For 8 crystals of three elements we computed the volume per atom, band gap and median optical transition energy at the r2SCAN level in VASP. The results are given in the following table.

```
crystal,structure,volume per atom (Å³),band gap (eV),median optical transition energy (eV)
TaTlF8,Amm2,13.4,2.16,10.2
V2MoO8,Cmm2,13.0,1.11,4.8
GaIn3S6,P1,25.7,1.65,6.1
Nb2MoO8,Cmm2,14.0,1.62,5.6
ScB3N4,P-43m,7.8,3.32,8.9
GeSnO4,I-4,18.8,3.43,9.6
AlGa7C6,Pm,12.2,0.71,5.2
LaAlO3,R-3c,10.9,4.40,9.6
```

The highest median optical transition energy in the table belongs to TaTlF8 (10.2 eV), and the lowest to V2MoO8 (4.8 eV). As a rule of thumb for this table, the higher the median optical transition energy, the larger the band gap, although the trend is not strict. The trend does not hold for TaTlF8 and GeSnO4. The median optical transition energy is 10.2 eV for TaTlF8 and 9.6 eV for GeSnO4, while the band gap is 2.16 eV for TaTlF8, which is smaller than the 3.43 eV of GeSnO4.